# Point defects in crystals that contain lead: distance to the site's neighbours and change in volume per atom

So what's in the table: 8 point defects in crystals that contain lead, with distance to the site's neighbours and change in volume per atom for each, worked out using PBE in the unnamed plane-wave code.

| crystal | crystal structure | defect | mean distance to neighbours (Å) | change in volume (%) |
|---|---|---|---|---|
| SnPb3Te3Se | P4/mmm | Sb-doped, cell of 32 atoms | 3.12 | -0.374 |
| GaHg2PtPb2 | R-3m | Ge-doped, cell of 24 atoms | 2.96 | 0.019 |
| Fe2PbAs2H2O10 | C2/m | 25% Pt | 2.04 | 1.212 |
| ZnPb | CsCl type | Cd-doped, cell of 32 atoms | 3.26 | 1.014 |
| PbSe | rock salt | P-doped, cell of 32 atoms | 2.98 | -1.280 |
| PbTiO3 | Cmm2 | Cl-doped, −2.4% biaxial strain in the (110) plane, cell of 40 atoms | 2.37 | 2.377 |
| SnPb4Te2S3 | Fmm2 | Sb-doped, cell of 30 atoms | 3.14 | 1.496 |
| CdPbTeS | R3m | 14.3% As | 2.95 | 0.282 |

As far as this table goes, change in volume per atom and distance to the site's neighbours look unrelated. The range of change in volume per atom runs from -1.280 % for P-doped PbSe up to 2.377 % for Cl-doped PbTiO3.